This page collects the density and mean nearest-neighbour distance of 8 crystals of space group P-4m2, as calculated with LDA in SIESTA.

| crystal | density (g/cm³) | mean nearest-neighbour distance (Å) |
|---|---|---|
| Ga2PN | 5.04 | 2.0911 |
| InBAs2 | 5.74 | 2.2685 |
| Al4Sb3N | 4.53 | 2.4030 |
| Ga4Sb3N | 5.95 | 2.4187 |
| W7Mo | 18.35 | 2.5731 |
| TaW7 | 19.21 | 2.5832 |
| In4Sb3N | 6.19 | 2.5907 |
| Zr2CuSb3 | 7.99 | 2.8485 |

- The density and the mean nearest-neighbour distance go roughly together in this table, in that a higher density usually comes with a larger mean nearest-neighbour distance.
- This does not hold for W7Mo and In4Sb3N. The density of W7Mo is higher (18.35 g/cm³ against 6.19 g/cm³), but its mean nearest-neighbour distance of 2.5731 Å is smaller than the 2.5907 Å of In4Sb3N.
- Of all the entries, TaW7 comes out with the highest density (19.21 g/cm³) and Al4Sb3N with the lowest density (4.53 g/cm³).

LDA usually gives volumes slightly smaller than measured, and so densities slightly too high.